### Point defects in crystals that contain oxygen and their calculated change in volume per atom and distance to the site's neighbours

The following table summarizes the change in volume per atom and distance to the site's neighbours of 9 point defects in crystals that contain oxygen, as calculated with Quantum ESPRESSO at the PBEsol level.

\begin{tabular}{lrrrr}
\hline
crystal & crystal structure & defect & change in volume (\%) & mean distance to neighbours (Å) \\
\hline
HfTi3O8 & P2/m & 12.5\% Cl & 9.08 & 2.47 \\
Ca3SiO5 & R3m & Cl-doped, cell of 27 atoms & 5.61 & 2.57 \\
MgIn4CdO8 & F-43m & 12.5\% F & 3.97 & 2.37 \\
Y4ZnP4O & P-43m & Cl-doped, cell of 40 atoms & 2.05 & 2.51 \\
Ba2MnMoO6 & Fm-3m & 4.17\% N & 0.96 & 1.87 \\
Na3BiO4 & Cmmm & 6.25\% N, −0.8\% biaxial strain in the (001) plane & 0.23 & 2.38 \\
Tl2CO & P3m1 & N-doped, cell of 36 atoms & -0.35 & 2.26 \\
Ti2CO & R-3m & N-doped, cell of 28 atoms & -0.46 & 2.07 \\
ZrO2 & rutile & Ge-doped, cell of 24 atoms & -3.20 & 1.95 \\
\hline
\end{tabular}

Among the crystals considered, HfTi3O8 with 12.5% Cl has the largest change in volume per atom, at 9.08 %, while the smallest change in volume per atom, -3.20 %, is obtained for Ge-doped ZrO2. In most cases, the distance to the site's neighbours is larger where the change in volume per atom is larger. An exception is found for Ba2MnMoO6 with 4.17% N and N-doped Tl2CO. The change in volume per atom of Ba2MnMoO6 with 4.17% N is larger (0.96 % against -0.35 %), yet its distance to the site's neighbours is smaller (1.87 Å against 2.26 Å).